The table lists electron affinity, minimum direct gap and ionisation energy for 13 films with (11-20) faces, calculated with WC in SIESTA. The calculations use structures relaxed with PBE.

```
crystal           crystal structure             film  electron affinity (eV)  minimum direct gap (eV)  ionisation energy (eV)
LaYO3(11-20)                   P3m1            5.7 Å                    0.60                     3.21                     3.6
In2SbP(11-20)                  P3m1            6.7 Å                    4.21                     1.09                     4.9
HgSnCO(11-20)                   R3m           14.5 Å                    4.76                     0.24                     5.0
GaBP2(11-20)                   P3m1            7.1 Å                    4.20                     1.21                     5.1
MgZn2HgO4(11-20)               P3m1            6.7 Å                    4.25                     1.10                     5.4
Mg3ZnO4(11-20)                 P3m1            6.6 Å                    2.94                     2.47                     5.4
CsK3Cl4(11-20)                 R-3m            9.2 Å                    0.76                     4.69                     5.5
SiC(11-20)                 wurtzite  4.6 Å, H-capped                    1.90                     3.62                     5.5
MgZnO2(11-20)                  P3m1            6.6 Å                    3.30                     2.32                     5.6
Na2TaNbO6(11-20)                R-3            5.5 Å                    2.38                     3.37                     5.7
Ba2ScTaS6(11-20)                R-3           10.6 Å                    4.93                     0.82                     5.7
BN(11-20)                  wurtzite            6.4 Å                    2.96                     3.94                     6.5
LiNbO3(11-20)                   R3c            7.8 Å                    4.19                     2.95                     7.1
```

In most cases, the electron affinity decreases as the minimum direct gap increases. One exception is BN(11-20) compared with LaYO3(11-20): its minimum direct gap is larger (3.94 eV against 3.21 eV), but its electron affinity is larger (2.96 eV against 0.60 eV).